The table lists the minimum optical phonon frequency and mean nearest-neighbour distance of 9 crystals that contain oxygen, calculated with MACE-MPA-0 in MACE 0.3.16.

| crystal | structure | min. optical phonon at Γ (cm⁻¹) | mean nearest-neighbour distance (Å) |
|---|---|---|---|
| CrBO3 | R-3c | 251.21 | 1.5138 |
| YInO3 | R3c | 131.35 | 2.1818 |
| TaNb3O8 | Pmmm | 52.02 | 2.0227 |
| BaZrO2 | R3m | 65.65 | 2.1940 |
| Li2BiAsO6 | R3 | 104.47 | 1.9433 |
| GdInCuO4 | I4mm | -73.45 | 2.1126 |
| NaLaTi2O6 | Imm2 | -99.38 | 2.0344 |
| ZnAg2SnO4 | C2/m | 67.07 | 2.1080 |
| CaYGaO4 | I4mm | -51.26 | 2.0411 |

Within this set, mean nearest-neighbour distance and minimum optical phonon frequency appear unrelated. With almost equal mean nearest-neighbour distances, 2.0227 Å for TaNb3O8 and 2.0344 Å for NaLaTi2O6, the two still differ clearly in minimum optical phonon frequency: 52.02 cm⁻¹ against -99.38 cm⁻¹. The highest minimum optical phonon frequency in the table belongs to CrBO3 (251.21 cm⁻¹), the lowest to NaLaTi2O6 (-99.38 cm⁻¹).

For the phonon table, negative values indicate imaginary frequencies, which tell us the structure is not stable in this arrangement.